**Crystals that contain tantalum: mean nearest-neighbour distance and formation energy**

Calculations with PBEsol in VASP 6.6.1 gave the mean nearest-neighbour distance and formation energy shown here. The table contains 15 crystals that contain tantalum. The mean atomic mass is not a result of the calculations. It follows from the formula. Calculations of this kind do not show whether all of these crystals can be made. Some of them exist only on paper.

| crystal | structure | mean nearest-neighbour distance (Å) | formation energy (eV/atom) | mean atomic mass (u) |
|---|---|---|---|---|
| TaAl2 | fluorite | 2.6871 | 0.6031 | 78 |
| TaAl4W | P4/mmm | 2.7025 | -0.0051 | 79 |
| Ta3W | Fm-3m | 2.8095 | -0.0392 | 182 |
| TaCo7 | P4/mmm | 2.4468 | -0.0794 | 74 |
| TaNbBiAs | Cm | 2.6554 | -0.1470 | 139 |
| ErTaC2 | R-3m | 2.2766 | -0.5302 | 93 |
| TaNb3BiAsP2 | Pmm2 | 2.5779 | -0.5583 | 101 |
| Ta2Se8I | I422 | 2.5265 | -0.5646 | 102 |
| TaAlN2 | P-6 | 2.0515 | -0.8807 | 59 |
| HfTaN | P4/nmm | 2.1877 | -0.8831 | 124 |
| TaNb4VC2N4 | Cm | 2.1894 | -0.9883 | 57 |
| TaNb3P4 | Imm2 | 2.5213 | -1.0733 | 73 |
| TaNb2V3N6 | Amm2 | 2.0924 | -1.2873 | 50 |
| CsLiTa2O6 | R3m | 2.0258 | -2.5815 | 60 |
| KNa2TaNb2O9 | Pm | 2.0587 | -2.6476 | 40 |

As a rule, a higher formation energy comes with a larger mean nearest-neighbour distance. The trend is clear but not strict. Against the trend, the mean nearest-neighbour distance of TaCo7 is smaller than that of TaNb3BiAsP2, at 2.4468 Å against 2.5779 Å. This holds although the formation energy of TaCo7 is higher, at -0.0794 eV/atom against -0.5583 eV/atom. Likewise, TaAlN2 runs against the tendency when compared with TaNb3P4. Its formation energy of -0.8807 eV/atom is higher than the -1.0733 eV/atom of TaNb3P4. Its mean nearest-neighbour distance of 2.0515 Å is smaller than the 2.5213 Å of TaNb3P4.